This memo covers 9 point defects in crystals that contain tin. Their maximum gap near the Fermi level, change in volume per atom and distance to the site's neighbours come from r2SCAN+rVV10 calculations run in VASP and are given in the table that follows.

```
crystal      crystal structure                      defect  max. gap near the Fermi level (eV)  change in volume (%)  mean distance to neighbours (Å)
Sn3SeS5                   P3m1  Te-doped, cell of 36 atoms                               1.050                   2.2                             2.85
Ge4SnTe4S                  R3m   I-doped, cell of 30 atoms                               0.521                   0.7                             3.03
SnSb2Te2Se2                R3m  As-doped, cell of 28 atoms                               0.435                  -2.7                             2.76
SnSe2                CdI2 type   W-doped, cell of 27 atoms                               0.300                  -1.1                             2.54
SnS2                    P6_3mc                      25% Hf                               1.478                  -0.4                             2.54
SnSb2Te4                  R-3m   I-doped, cell of 28 atoms                               0.471                   1.2                             3.22
SnCl2                     Pnma                    12.5% Bi                               1.469                   3.5                             3.14
Si3Ge4Sn                 P-43m  Al-doped, cell of 32 atoms                               0.539                  -1.2                             2.44
GeSnSe2                 Pmn2_1                    12.5% Al                               0.436                  -2.3                             2.49
```

Of the crystals listed, I-doped SnSb2Te4 has the largest distance to the site's neighbours (3.22 Å) and Al-doped Si3Ge4Sn has the smallest distance to the site's neighbours (2.44 Å). The table shows a positive tendency between change in volume per atom and distance to the site's neighbours. A larger change in volume per atom mostly comes with a larger distance to the site's neighbours.

Al-doped Si3Ge4Sn and As-doped SnSb2Te2Se2 go against this tendency. The change in volume per atom of Al-doped Si3Ge4Sn (-1.2 %) is larger than that of As-doped SnSb2Te2Se2 (-2.7 %), yet its distance to the site's neighbours (2.44 Å) is smaller than the distance to the site's neighbours of As-doped SnSb2Te2Se2 (2.76 Å). Group the rows into the 3 crystals that contain tellurium and the rest. The first group has a mean distance to the site's neighbours of 3.00 Å, the second a mean of 2.67 Å.